For 9 crystals with the zinc-blende structure, the table gives the density and lattice parameter a as calculated with PW91 in VASP 6.6.1.

| crystal | density (g/cm³) | a (Å) |
|---|---|---|
| HgSe | 7.5 | 6.27 |
| HgS | 7.1 | 6.00 |
| CdTe | 5.5 | 6.62 |
| InAs | 5.3 | 6.19 |
| BAs | 5.1 | 4.82 |
| InP | 4.6 | 5.96 |
| ZnS | 4.0 | 5.44 |
| AlAs | 3.6 | 5.73 |
| GaF | 3.3 | 5.65 |

As a rule, where the lattice parameter a is larger, the density is higher too. One departure is seen for AlAs, whose lattice parameter a of 5.73 Å is larger than the 4.82 Å of BAs, while its density of 3.6 g/cm³ is lower than the 5.1 g/cm³ of BAs. CdTe shows the largest lattice parameter a in the table, at 6.62 Å, while BAs has the smallest, at 4.82 Å. HgS and InP have nearly the same lattice parameter a (6.00 Å and 5.96 Å), but clearly different densities (7.1 g/cm³ and 4.6 g/cm³).

Compared with measurement, PW91 usually gives slightly larger volumes. The densities are then slightly too low.